### Point defects in crystals that contain aluminium: calculated defect formation energy and gap between filled and empty levels

The values in the table below are the defect formation energy and gap between filled and empty levels of 10 point defects in crystals that contain aluminium, calculated with PBE using SIESTA.

```
crystal     crystal structure                                             defect  defect formation energy (eV)  gap between filled and empty levels (eV)
LaAlO3                 I4/mcm                Al-on-La antisite, cell of 40 atoms                           5.8                                       3.9
ScAlGa2N4                P3m1  Al-on-Ga antisite (site 1 of 2), cell of 32 atoms                          -1.8                                       2.6
AlInO3                    R3c                In-on-Al antisite, cell of 40 atoms                           4.8                                       2.3
Al3GaIn2N6                 Cm  Ga-on-Al antisite (site 3 of 3), cell of 36 atoms                           1.8                                       1.6
GaAlAs2                 P-4m2                Al-on-Ga antisite, cell of 32 atoms                          -0.3                                       1.1
AlInSbAs                  R3m                Sb-on-As antisite, cell of 28 atoms                           0.5                                       0.2
AlIn4As5                  R3m  As-on-In antisite (site 3 of 4), cell of 30 atoms                           1.6                                       0.0
LaYAl2O6                  R32                        Y vacancy, cell of 39 atoms                          11.9                                       0.0
AlB4P5                     Cm          P vacancy (site 4 of 5), cell of 29 atoms                           5.3                                       0.0
AlIn5N6                  P3m1          N vacancy (site 4 of 6), cell of 35 atoms                           2.2                                       0.0
```

Averaged over the 3 crystals that contain oxygen, the gap between filled and empty levels is 2.1 eV, compared with 0.8 eV for the rest. Between the gap between filled and empty levels and the defect formation energy I can see no clear relation in this table.